Values of density of states near the Fermi level and work function were calculated for 6 sheets that contain tantalum using r2SCAN in VASP and are tabulated here. Before the present calculations, each structure was relaxed with PBEsol.

```
crystal,DOS within 0.2 eV of the Fermi level (states/eV per atom),work function (eV)
TaCrTe4,0.219,4.605
Ta3Se4S2,0.472,4.866
HfTaSe4,0.327,4.880
TaCrSe4,0.207,5.225
Ta2SnSe2S4,0.192,5.353
TaCrS4,0.206,5.874
```

At 5.874 eV, the work function of TaCrS4 is the largest in the set. The work function of TaCrTe4, 4.605 eV, is the smallest. Ranked by density of states near the Fermi level, the crystals largely fall in the reverse order in work function, but the match is not exact. The tendency does not hold for Ta3Se4S2 and TaCrTe4. Although Ta3Se4S2 has a higher density of states near the Fermi level (0.472 states/eV per atom against 0.219 states/eV per atom), its work function is larger (4.866 eV against 4.605 eV). Of the crystals listed, 3 contain sulfur. Their mean work function is 5.364 eV, while the others average 4.903 eV.